### The band gaps of crystals of space group P3m1 that contain carbon

For 7 crystals of space group P3m1 that contain carbon, the following table gives the band gaps as calculated with PBE in GPAW. The crystal structures come from an earlier relaxation with PBEsol. The formula fixes the mean atomic mass, so this column does not depend on the calculations.

```
crystal   mean atomic mass (u)  band gap (eV)
Si3CO8                   18.69           5.09
TiSi4C5                  22.03           1.08
Ti2SnCN2                 42.41           0.00
ZrSi4C5                  26.36           1.05
HfSi4C5                  35.09           1.19
HfWCN                    97.09           0.00
GePb3C2                 119.71           0.00
```

Along TiSi4C5 1.08 eV, ZrSi4C5 1.05 eV, HfSi4C5 1.19 eV, where one element moves down its group of the periodic table, the band gap goes up at some steps and down at others. The band gap and the mean atomic mass largely run against each other: a larger band gap usually comes with a lower mean atomic mass. HfSi4C5 and TiSi4C5 go against this tendency: HfSi4C5 has the larger band gap (1.19 eV against 1.08 eV), yet its mean atomic mass is higher (35.09 u against 22.03 u). Band gaps calculated with PBE are usually smaller than measured ones.